# Table of net spin moments per atom for crystals of space group P6/mmm

For 11 crystals of space group P6/mmm, the net spin moments per atom listed here were obtained from calculations with PBE+U, carried out in VASP 6.6.1. The column of mean atomic mass is derived from the chemical formulae rather than from the calculations.

| crystal | mean atomic mass (u) | net moment per atom (μB) |
|---|---|---|
| GdCo2Pb9 | 178.33 | 0.79 |
| EuInBiSb | 149.38 | 0.00 |
| EuIn9Ir2 | 130.81 | 0.60 |
| Gd2HgSi3 | 99.89 | 0.00 |
| EuGa2Co3 | 78.03 | 0.82 |
| GdGa9Fe2 | 74.70 | 0.62 |
| Gd3Fe11Si4 | 66.58 | 0.13 |
| Eu2YCo13C2 | 65.72 | 0.00 |
| EuAl2Co3 | 63.79 | 0.85 |
| Gd3Mn6Co5B4 | 63.29 | 0.39 |
| Eu2YMg6Ni9 | 59.27 | 0.79 |

No clear relation between the mean atomic mass and the net spin moment per atom can be discerned in this table.